Crystals that contain scandium: band gaps

Calculated with WC in FLEUR MaX-R8.1, the band gaps of 9 crystals that contain scandium are listed here. Before these calculations, all structures had been relaxed with PBE. The mean atomic mass column follows directly from each formula.

```json
[
  {"crystal": "ScAl2GaO6", "structure": "R3", "band gap (eV)": 4.109, "mean atomic mass (u)": 26},
  {"crystal": "ScAl2InO6", "structure": "P-3m1", "band gap (eV)": 2.702, "mean atomic mass (u)": 31},
  {"crystal": "YScO3", "structure": "R3c", "band gap (eV)": 4.511, "mean atomic mass (u)": 36},
  {"crystal": "Sc3InN4", "structure": "Pmmm", "band gap (eV)": 0.684, "mean atomic mass (u)": 38},
  {"crystal": "CaSc2HfO6", "structure": "R3", "band gap (eV)": 4.405, "mean atomic mass (u)": 40},
  {"crystal": "LaSc2N3", "structure": "P-3m1", "band gap (eV)": 0.000, "mean atomic mass (u)": 45},
  {"crystal": "ScNbSi2", "structure": "Pmn2_1", "band gap (eV)": 0.000, "mean atomic mass (u)": 49},
  {"crystal": "ScNiAu2O4", "structure": "P-3m1", "band gap (eV)": 0.000, "mean atomic mass (u)": 70},
  {"crystal": "Sc5PtSb3", "structure": "P6_3/mcm", "band gap (eV)": 0.000, "mean atomic mass (u)": 87}
]
```

Broadly, mean atomic mass falls as band gap rises. The tendency fails for YScO3 and ScAl2GaO6: band gap 4.511 eV against 4.109 eV, mean atomic mass 36 u against 26 u. The crystal with the larger band gap, YScO3, has the higher mean atomic mass. Split by whether they contain oxygen, the crystals give mean band gaps of 3.145 eV for the 5 that do and 0.171 eV for the others.

With WC, calculated band gaps usually come out smaller than measured.